## Calculated values: effective hole mass, band gap and effective electron mass of crystals that contain phosphorus

For 6 crystals that contain phosphorus, the effective hole mass, band gap and effective electron mass given below were calculated with PBEsol using Elk. The geometries used here come from an earlier relaxation with HSE06.

\begin{tabular}{lrrr}
\hline
crystal & hole mass (mₑ) & band gap (eV) & electron mass (mₑ) \\
\hline
Na3P (ReO3 type) & 1.399 & 0.3 & 0.171 \\
Cu3P (ReO3 type) & 0.712 & 0.6 & 0.293 \\
Ag3P (ReO3 type) & 0.626 & 1.3 & 0.300 \\
GaBAsP (R3m) & 0.217 & 0.6 & 0.307 \\
BP (zinc blende) & 0.283 & 1.1 & 0.309 \\
B2AsP (P-4m2) & 0.251 & 0.9 & 0.342 \\
\hline
\end{tabular}

Where the effective electron mass is larger, the effective hole mass is usually smaller. One departure from the trend concerns BP and GaBAsP. The effective electron mass is 0.309 mₑ for BP and 0.307 mₑ for GaBAsP, while the effective hole mass is 0.283 mₑ and 0.217 mₑ respectively, so the effective hole mass of BP is larger. The effective electron mass is largest for B2AsP, with 0.342 mₑ, and smallest for Na3P, with 0.171 mₑ.